This table covers 8 films that contain antimony. Their surface energy, ionisation energy and band gap were calculated with LDA using VASP 6.6.1.

| crystal | crystal structure | film | surface energy (J/m²) | ionisation energy (eV) | band gap (eV) |
|---|---|---|---|---|---|
| K3Sb(110) | Fm-3m | 8.7 Å | 0.4 | 3.08 | 0.198 |
| Bi3SbTe4S2(010) | Cm | 4.2 Å | 0.4 | 4.89 | 1.080 |
| InSb(10-10) | wurtzite | 3.9 Å | 0.4 | 5.02 | 1.107 |
| AlIn2Sb3(11-20) | P3m1 | 4.5 Å | 0.5 | 5.08 | 1.144 |
| Ga3SbP2(11-20) | P3m1 | 4.0 Å | 0.6 | 5.45 | 1.506 |
| Al5InSb6(10-10) | P31m | 6.5 Å | 0.7 | 5.25 | 0.510 |
| LiZnSb(11-20) | P6_3mc | 4.3 Å | 0.7 | 4.46 | 0.920 |
| Ga3Sb2As(100) | I-4m2 | 8.4 Å | 0.7 | 4.74 | 0.390 |

Ga3SbP2(11-20) shows the highest ionisation energy in the table (5.45 eV), while K3Sb(110) shows the lowest (3.08 eV). In most cases, a crystal whose ionisation energy is higher also has a larger band gap. Against the trend, Al5InSb6(10-10) combines a higher ionisation energy than Bi3SbTe4S2(010) (5.25 eV versus 4.89 eV) with a smaller band gap (0.510 eV versus 1.080 eV).